### Calculated band gap, ionisation energy and electron affinity of sheets that contain sulfur

For each of 12 sheets that contain sulfur, the band gap, ionisation energy and electron affinity were calculated using r2SCAN as implemented in VASP, and the results are collected in the following table. Prior to these calculations, the geometries were optimised with PBE+D3(BJ).

```json
[
  {"crystal": "GaS", "form": "4 layers", "band gap (eV)": 2.069, "ionisation energy (eV)": 6.0, "electron affinity (eV)": 3.9},
  {"crystal": "MoS2", "form": "turned 180°, S over a hollow", "band gap (eV)": 1.365, "ionisation energy (eV)": 5.6, "electron affinity (eV)": 4.2},
  {"crystal": "GeS2", "form": "4 layers", "band gap (eV)": 1.563, "ionisation energy (eV)": 5.9, "electron affinity (eV)": 4.3},
  {"crystal": "Pd3P2S8", "form": "3 layers", "band gap (eV)": 1.740, "ionisation energy (eV)": 6.5, "electron affinity (eV)": 4.8},
  {"crystal": "HfS3", "form": "single layer", "band gap (eV)": 1.422, "ionisation energy (eV)": 6.2, "electron affinity (eV)": 4.8},
  {"crystal": "Hf3Se2S4", "form": "single layer", "band gap (eV)": 1.157, "ionisation energy (eV)": 6.2, "electron affinity (eV)": 5.0},
  {"crystal": "BiSbS3", "form": "2 layers", "band gap (eV)": 0.883, "ionisation energy (eV)": 6.0, "electron affinity (eV)": 5.1},
  {"crystal": "SnS2", "form": "2 layers", "band gap (eV)": 1.830, "ionisation energy (eV)": 7.0, "electron affinity (eV)": 5.2},
  {"crystal": "ZrHf2S6", "form": "2 layers", "band gap (eV)": 1.401, "ionisation energy (eV)": 6.7, "electron affinity (eV)": 5.3},
  {"crystal": "ZrS2", "form": "parallel, S over S", "band gap (eV)": 1.310, "ionisation energy (eV)": 6.7, "electron affinity (eV)": 5.4},
  {"crystal": "Hf3TiS8", "form": "3 layers", "band gap (eV)": 0.878, "ionisation energy (eV)": 6.5, "electron affinity (eV)": 5.6},
  {"crystal": "Ti2SeS3", "form": "single layer", "band gap (eV)": 0.673, "ionisation energy (eV)": 6.5, "electron affinity (eV)": 5.9}
]
```

As a rule, though not in every case, the ionisation energy is higher for crystals whose electron affinity is larger. Ti2SeS3 and SnS2 provide a counterexample. The electron affinity of Ti2SeS3 is larger (5.9 eV against 5.2 eV), but the ionisation energy of Ti2SeS3 is lower (6.5 eV against 7.0 eV). Ti2SeS3 shows the largest electron affinity of all entries, 5.9 eV. At the other end of the range lies GaS, with 3.9 eV.